We calculated Poisson's ratio, longitudinal speed of sound, transverse speed of sound and shear modulus for 15 crystals of space group P2_1. The method was MACE-MPA-0, and the program was MACE.

| crystal | Poisson's ratio | longitudinal speed of sound (km/s) | transverse speed of sound (km/s) | shear modulus (GPa) |
|---|---|---|---|---|
| Zn3WN4 | 0.3240 | 4.588 | 2.341 | 38 |
| MnCoSiGe | 0.2352 | 6.135 | 3.610 | 98 |
| SiGeS4 | 0.2612 | 4.159 | 2.364 | 14 |
| SiGeN2O | 0.1994 | 7.113 | 4.359 | 69 |
| ZrNbNO3 | 0.2982 | 7.041 | 3.776 | 82 |
| HfNbNO3 | 0.2978 | 5.906 | 3.169 | 80 |
| GaFe2P | 0.2793 | 5.645 | 3.124 | 74 |
| LuTaO4 | 0.2944 | 5.638 | 3.044 | 91 |
| Pd2TeSe3 | 0.3417 | 3.519 | 1.726 | 22 |
| NbAlO4 | 0.3158 | 7.766 | 4.029 | 81 |
| TiNbNO3 | 0.3093 | 7.075 | 3.718 | 73 |
| HfSi2GeO8 | 0.1951 | 3.810 | 2.345 | 18 |
| ScTaO4 | 0.3009 | 6.766 | 3.611 | 93 |
| SiAsPO7 | 0.2457 | 7.955 | 4.619 | 83 |
| CoPdSi2 | 0.3712 | 6.035 | 2.732 | 56 |

For the transverse speed of sound, Pd2TeSe3 marks the low end of the table and SiAsPO7 the high end. Sorting by the transverse speed of sound roughly sorts the crystals by the longitudinal speed of sound as well, in the same direction.

The tendency does not hold for GaFe2P and CoPdSi2. GaFe2P has a higher transverse speed of sound (3.124 km/s vs. 2.732 km/s). Its longitudinal speed of sound is nonetheless lower (5.645 km/s vs. 6.035 km/s). Along TiNbNO3 3.718 km/s, ZrNbNO3 3.776 km/s, HfNbNO3 3.169 km/s, only one element changes, going down its group. The transverse speed of sound rises at some steps and falls at others. Averaged over the 9 crystals that contain oxygen, the transverse speed of sound is 3.630 km/s. The remaining crystals give 2.650 km/s.